Here are density and band gap for 14 crystals of space group P2_1 that contain oxygen. None of these are measured. They were calculated with PBE in VASP.

| crystal | density (g/cm³) | band gap (eV) |
|---|---|---|
| HfWO4 | 10.618 | 0.000 |
| Hf2AsClO2 | 8.532 | 1.124 |
| TaVO4 | 7.809 | 0.369 |
| ZrHfO4 | 7.795 | 3.712 |
| HfTiO4 | 7.438 | 2.527 |
| HfVO4 | 7.127 | 0.000 |
| WTeO6 | 6.239 | 0.312 |
| HfSiN2O | 5.252 | 3.629 |
| MgI2O6 | 4.383 | 3.466 |
| TiGeAs2O | 4.310 | 0.394 |
| CsSbH2O4 | 3.585 | 2.732 |
| CsAsH2O4 | 3.335 | 3.803 |
| CsPH2O4 | 3.078 | 5.103 |
| SiCO4 | 2.783 | 5.822 |

Band gap and density tend to move in opposite directions. Where the band gap is larger, the density is usually lower. Compare ZrHfO4 with TiGeAs2O. ZrHfO4 has the larger band gap: 3.712 eV against 0.394 eV. Its density is higher, though: 7.795 g/cm³ against 4.310 g/cm³. In the series CsPH2O4 5.103 eV, CsAsH2O4 3.803 eV, CsSbH2O4 2.732 eV, one element moves down its group. The band gap falls steadily. Group the crystals. 3 of them contain hydrogen, with a mean band gap of 3.879 eV. The others give a mean of 1.941 eV.